The following table contains 17 crystals that contain titanium. For each, the formation energy and transverse speed of sound were computed with PET-OMat-S in UPET.

| crystal | structure | formation energy (eV/atom) | transverse speed of sound (km/s) |
|---|---|---|---|
| TiAgPt2 | P4/mmm | -0.4650 | 1.856 |
| Sc2TiNbAg4 | Pmm2 | 0.0210 | 2.096 |
| TiAlIn4As5P | Cm | -0.2550 | 2.162 |
| TiTaSiC | R3m | -0.5944 | 2.252 |
| TiNbCu2 | Pmmm | 0.0168 | 2.302 |
| Ti4CoIr3Sb4 | P-43m | -0.7515 | 2.465 |
| TiTaSi2 | Immm | -0.3920 | 2.992 |
| Ti3Al2Cu | P2/m | -0.2926 | 3.204 |
| Hf4TiCrN6 | Cmmm | -1.5717 | 3.554 |
| ZrTiWC2 | R3m | -0.5964 | 3.618 |
| Ti2Ta2VN5 | I4mm | -1.3185 | 3.678 |
| HfTiTaAl9 | Fmm2 | -0.3599 | 3.918 |
| Ti2V2Si3Ge | Pm | -0.5137 | 3.932 |
| HfTi2N3 | C2/m | -1.7785 | 4.122 |
| Hf2Ti5N7 | C2/m | -1.7758 | 4.205 |
| ZrTi2NbN4 | P4/mmm | -1.5364 | 4.645 |
| Ti4CN3 | P4/mmm | -1.5754 | 5.768 |

Crystals with a higher transverse speed of sound tend to have a lower formation energy, although the relation is not strict. The tendency does not hold for HfTiTaAl9 and Ti4CoIr3Sb4: with 3.918 km/s the transverse speed of sound of HfTiTaAl9 is higher than the 2.465 km/s of Ti4CoIr3Sb4, while the formation energy of HfTiTaAl9, -0.3599 eV/atom, is higher than that of Ti4CoIr3Sb4, -0.7515 eV/atom. With a transverse speed of sound of 3.554 km/s, Hf4TiCrN6 is close to ZrTiWC2 (3.618 km/s). Their formation energies, however, are clearly different: -1.5717 eV/atom for Hf4TiCrN6 and -0.5964 eV/atom for ZrTiWC2.

These results do not demonstrate that all of the crystals can be made, and some exist only as hypothetical structures.